### Calculated band gap, mean nearest-neighbour distance and lattice parameter c for crystals of space group I4mm that contain chlorine

The table below covers 9 crystals of space group I4mm that contain chlorine. The band gap, mean nearest-neighbour distance and lattice parameter c in it were calculated with PBE, using Quantum ESPRESSO.

| crystal | band gap (eV) | mean nearest-neighbour distance (Å) | c (Å) |
|---|---|---|---|
| Cs2ScInBrCl5 | 2.747 | 2.863 | 11.4590 |
| Cs2InSbBrCl5 | 0.910 | 2.954 | 11.6698 |
| Cs2InBiBr5Cl | 0.936 | 3.114 | 11.7077 |
| Cs2YInBrCl5 | 3.463 | 2.929 | 11.8305 |
| Cs2InBiBrCl5 | 1.412 | 2.985 | 11.8440 |
| BaSr3Cl4F4 | 5.756 | 2.738 | 14.2617 |
| Ba3SrCl4F4 | 5.500 | 2.793 | 14.5531 |
| Y4BrCl3O4 | 4.891 | 2.518 | 17.1265 |
| Y4Br3ClO4 | 4.699 | 2.543 | 18.2498 |

Among these crystals, BaSr3Cl4F4 has the largest band gap, 5.756 eV, while Cs2InSbBrCl5 has the smallest, 0.910 eV. Now compare band gap with mean nearest-neighbour distance: crystals with a larger band gap mostly have a smaller mean nearest-neighbour distance.

If you compare BaSr3Cl4F4 with Y4BrCl3O4, it goes against the trend. BaSr3Cl4F4 has the larger band gap (5.756 eV against 4.891 eV), and still its mean nearest-neighbour distance (2.738 Å) is larger than that of Y4BrCl3O4 (2.518 Å). Another case of the same kind is Ba3SrCl4F4 next to Y4Br3ClO4. Here Ba3SrCl4F4 sits at 5.500 eV in band gap and Y4Br3ClO4 at 4.699 eV, so Ba3SrCl4F4 is the one whose band gap is larger. Even so, Ba3SrCl4F4 has a mean nearest-neighbour distance of 2.793 Å, which is larger than the 2.543 Å of Y4Br3ClO4. For the band gap, the 5 crystals that contain indium give a mean of 1.894 eV, and all the others a mean of 5.212 eV.